# Crystals of two elements, computed volume per atom, band gap and density of states near the Fermi level

The following table contains the volume per atom, band gap and density of states near the Fermi level of 16 crystals of two elements. All values are calculated, using r2SCAN+D3(BJ) in VASP.

| crystal | volume per atom (Å³) | band gap (eV) | DOS within 0.2 eV of the Fermi level (states/eV per atom) |
|---|---|---|---|
| CuO2 (I4_1/amd) | 10.5 | 0.0 | 0.7 |
| TeO2 (Aea2) | 14.1 | 0.0 | 0.0 |
| AlAu (CsCl type) | 15.8 | 0.0 | 0.3 |
| CuSe (rock salt) | 16.3 | 0.0 | 0.5 |
| Ge7C (Amm2) | 19.8 | 0.0 | 0.1 |
| HgS (rock salt) | 20.7 | 0.0 | 0.4 |
| HgCl (CsCl type) | 23.0 | 0.0 | 0.9 |
| IrTe2 (CdI2 type) | 24.2 | 0.0 | 0.5 |
| LaS (rock salt) | 25.1 | 0.0 | 0.5 |
| RuBr3 (P6_3/mcm) | 26.2 | 0.0 | 0.7 |
| HgI (CsCl type) | 30.3 | 0.0 | 0.3 |
| InBi2 (P6/mmm) | 30.6 | 0.0 | 0.5 |
| HfTe2 (CdI2 type) | 30.7 | 0.0 | 0.2 |
| Sb2Te3 (C2/c) | 31.3 | 0.0 | 0.3 |
| SnTe2 (P6_3mc) | 31.7 | 0.0 | 0.3 |
| BiI (rock salt) | 37.0 | 0.0 | 0.8 |

For these crystals, knowing the density of states near the Fermi level gives little indication of the volume per atom. BiI shows the largest volume per atom, 37.0 Å³, whereas CuO2 shows the smallest, 10.5 Å³.